Calculated mean nearest-neighbour distance and surface energy of films with (0001) faces

For 12 films with (0001) faces we list here the mean nearest-neighbour distance and surface energy, which were obtained from calculations with PET-MAD-S 1.6+D3(BJ), carried out in UPET.

| crystal | crystal structure | film | mean nearest-neighbour distance (Å) | surface energy (J/m²) |
|---|---|---|---|---|
| In2S3(0001) | R-3c | 11.6 Å | 2.5529 | 0.3 |
| LuF3(0001) | P-3c1 | 6.8 Å | 2.2338 | 0.8 |
| Sc2O3(0001) | P-3m1 | 5.5 Å | 2.1128 | 0.9 |
| MoSn2(0001) | P6_222 | 9.9 Å | 2.7978 | 1.4 |
| Ga2O3(0001) | R-3c | 13.5 Å | 1.8852 | 1.5 |
| AlGaO3(0001) | R-3 | 4.4 Å | 1.8001 | 1.5 |
| Rh2O3(0001) | R-3c | 6.9 Å | 1.9597 | 2.0 |
| Al2O3(0001) | R-3c | 8.7 Å | 1.7882 | 2.1 |
| WSi2(0001) | P6_222 | 6.6 Å | 2.5469 | 2.4 |
| Ge3N4(0001) | P6_3/m | 4.6 Å | 1.7776 | 2.5 |
| Si3N4(0001) | P6_3/m | 7.3 Å | 1.6702 | 3.2 |
| B6P(0001) | R-3m | 7.9 Å | 1.7222 | 3.4 |

Comparing the surface energy with the mean nearest-neighbour distance, one finds that a higher surface energy goes with a smaller mean nearest-neighbour distance in most of the table. Compare WSi2(0001) and Ga2O3(0001). Although the surface energy of WSi2(0001) is higher (2.4 J/m² against 1.5 J/m²), its mean nearest-neighbour distance (2.5469 Å) is larger than the 1.8852 Å of Ga2O3(0001). The largest mean nearest-neighbour distance in the table belongs to MoSn2(0001) and the smallest to Si3N4(0001), the two values being 2.7978 Å and 1.6702 Å.